Listed: work function and density of states near the Fermi level of 13 films that contain arsenic. All values were calculated with PBE in CP2K. The crystal structures had been relaxed beforehand with PBEsol.

```
crystal           crystal structure                     film  work function (eV)  DOS within 0.2 eV of the Fermi level (states/eV per atom)
La2Al2GaAs(010)                Imm2                    8.7 Å               3.137                                                      0.560
Al3AsN2(11-20)                 P3m1                    9.8 Å               3.750                                                      0.058
BaNi2As2(101)                I4/mmm                    7.7 Å               4.000                                                      0.670
Sn4As3(10-11)                  R-3m                    7.0 Å               4.257                                                      0.299
ZrNi4As2(001)              P4_2/mnm                    9.3 Å               4.360                                                      0.824
Nb3Si3SnAs2(100)                  –  10 Å, Sn at the surface               4.468                                                      0.488
MoAs2(100)                     C2/m                   15.8 Å               4.518                                                      0.513
Nb3Si3GeAs2(100)                  –  10 Å, Ge at the surface               4.545                                                      0.549
ZrCuSiAs(100)                P4/nmm                    5.5 Å               4.612                                                      0.597
GaCuPtAs(11-20)                P3m1                    7.6 Å               4.705                                                      0.409
Cu2As(100)                   P4/nmm                    9.4 Å               4.795                                                      0.304
NiAs2(010)                     Pnnm                   14.4 Å               4.840                                                      0.446
Ta2AsP(100)                    Imm2                    6.7 Å               4.852                                                      0.457
```

In this set, the work function and the density of states near the Fermi level appear unrelated. Averaged over the 3 crystals that contain copper, the work function is 4.704 eV. Over the remaining crystals it is 4.273 eV. Of all entries, the work function is largest for Ta2AsP(100), at 4.852 eV, and smallest for La2Al2GaAs(010), at 3.137 eV.